### Volume per atom and density of crystals of space group P-3m1

This table holds volume per atom and density for 13 crystals of space group P-3m1. The values come from PBE calculations in VASP. No calculation enters the mean atomic mass, which follows from the formula. The densities are probably slightly low, since PBE usually gives slightly larger volumes than measured.

<table>
<tr><th>crystal</th><th>volume per atom (Å³)</th><th>mean atomic mass (u)</th><th>density (g/cm³)</th></tr>
<tr><td>Si2Br3</td><td>34.95</td><td>59.18</td><td>2.81</td></tr>
<tr><td>GeSb4Te4</td><td>31.76</td><td>118.90</td><td>6.22</td></tr>
<tr><td>Mg2Si3</td><td>19.98</td><td>26.57</td><td>2.21</td></tr>
<tr><td>LaNb2F3</td><td>19.72</td><td>63.62</td><td>5.36</td></tr>
<tr><td>Nb2WS2</td><td>18.93</td><td>86.75</td><td>7.61</td></tr>
<tr><td>Hf2TiB2</td><td>15.25</td><td>85.29</td><td>9.29</td></tr>
<tr><td>MgCd3O2</td><td>15.21</td><td>65.59</td><td>7.16</td></tr>
<tr><td>FePt2</td><td>14.51</td><td>148.67</td><td>17.01</td></tr>
<tr><td>Al2Ni</td><td>13.87</td><td>37.55</td><td>4.50</td></tr>
<tr><td>Ti3AlB3</td><td>11.81</td><td>29.00</td><td>4.08</td></tr>
<tr><td>ZrNb2C3</td><td>11.81</td><td>52.18</td><td>7.34</td></tr>
<tr><td>HfN</td><td>11.67</td><td>96.25</td><td>13.70</td></tr>
<tr><td>Mg5ZnO6</td><td>9.65</td><td>23.57</td><td>4.06</td></tr>
</table>

The highest density belongs to FePt2, the lowest to Mg2Si3. Where the density is higher, the mean atomic mass is mostly higher as well. Compare Hf2TiB2 and GeSb4Te4: the density is 9.29 g/cm³ against 6.22 g/cm³, the mean atomic mass 85.29 u against 118.90 u, so Hf2TiB2 combines a higher density with a mean atomic mass that is lower. GeSb4Te4 has heavier atoms than Hf2TiB2 but is still less dense. The cause is the larger room each atom of GeSb4Te4 takes up, 31.76 Å³ compared with 15.25 Å³.